The table gives defect formation energy and maximum shift of a host atom of 7 palladium interstitials in crystals that contain palladium. These are calculated values, obtained with r2SCAN in VASP.

<table>
<tr><th>crystal</th><th>crystal structure</th><th>defect</th><th>defect formation energy (eV)</th><th>max. shift of a host atom (Å)</th></tr>
<tr><td>Sr2PdO3</td><td>Immm</td><td>Pd interstitial, cell of 31 atoms</td><td>3.6</td><td>0.56</td></tr>
<tr><td>Y2Pd2Pb</td><td>P4/mbm</td><td>Pd interstitial, cell of 31 atoms</td><td>0.6</td><td>0.56</td></tr>
<tr><td>LaPd3</td><td>Cu3Au type</td><td>Pd interstitial, cell of 33 atoms</td><td>0.0</td><td>0.52</td></tr>
<tr><td>Pd</td><td>fcc</td><td>Pd interstitial, cell of 28 atoms</td><td>6.0</td><td>0.37</td></tr>
<tr><td>PdTe</td><td>NiAs type</td><td>Pd interstitial, cell of 33 atoms</td><td>1.4</td><td>0.19</td></tr>
<tr><td>TiPd5Si</td><td>P4/mmm</td><td>Pd interstitial, cell of 29 atoms</td><td>1.4</td><td>0.17</td></tr>
<tr><td>ZrPdSn</td><td>half-Heusler</td><td>Pd interstitial, cell of 25 atoms</td><td>0.3</td><td>0.07</td></tr>
</table>

The defect formation energy does not follow the maximum shift of a host atom in any clear way in this set. Note on defects: neutral charge, with atoms exchanged with the pure elements.